Young's modulus and longitudinal speed of sound for a set of crystals that contain barium

The table lists the Young's modulus and longitudinal speed of sound of 13 crystals that contain barium. All values were calculated with MACE-MPA-0 in MACE 0.3.16.

```
crystal         structure  Young's modulus (GPa)  longitudinal speed of sound (km/s)
Ba2ZrTiSe6          Fm-3m                     60                                 4.0
Ba2SiGe              Amm2                     41                                 3.3
BaNb2PbO6            P4mm                    155                                 5.6
BaCdSO               Cmcm                     51                                 3.8
Ba4Hf3NbO12         Im-3m                    228                                 6.0
Ba3Zn3AsPTeO14         P3                     82                                 4.8
BaZn3Pb2O6             C2                     62                                 4.0
BaEuO2             P4/mmm                    113                                 4.4
Ba3Al3SiGe2           R32                     71                                 4.3
Ba4HfTi2SnO12      I4/mmm                    233                                 6.4
Ba2Na3SrP3           Amm2                     58                                 4.4
BaMgSO               Cmcm                     77                                 4.8
BaCuGe3              Fmm2                     62                                 3.7
```

Crystals with a higher Young's modulus tend to have a higher longitudinal speed of sound. BaZn3Pb2O6 and Ba2Na3SrP3 go against this trend. The Young's modulus of BaZn3Pb2O6 is higher (62 GPa against 58 GPa). Yet its longitudinal speed of sound is lower: 4.0 km/s against 4.4 km/s. Another exception involves BaEuO2 and BaMgSO. BaEuO2 has the higher Young's modulus, with 113 GPa compared with 77 GPa for BaMgSO. Even so, its longitudinal speed of sound of 4.4 km/s is lower than the 4.8 km/s of BaMgSO. The longitudinal speed of sound is highest for Ba4HfTi2SnO12, at 6.4 km/s, and lowest for Ba2SiGe, at 3.3 km/s. On average, the longitudinal speed of sound is 3.8 km/s for the 3 crystals that contain germanium. For the rest, it is 4.8 km/s.

Calculations of this kind cannot confirm that each crystal can be made. Some of them exist only on paper.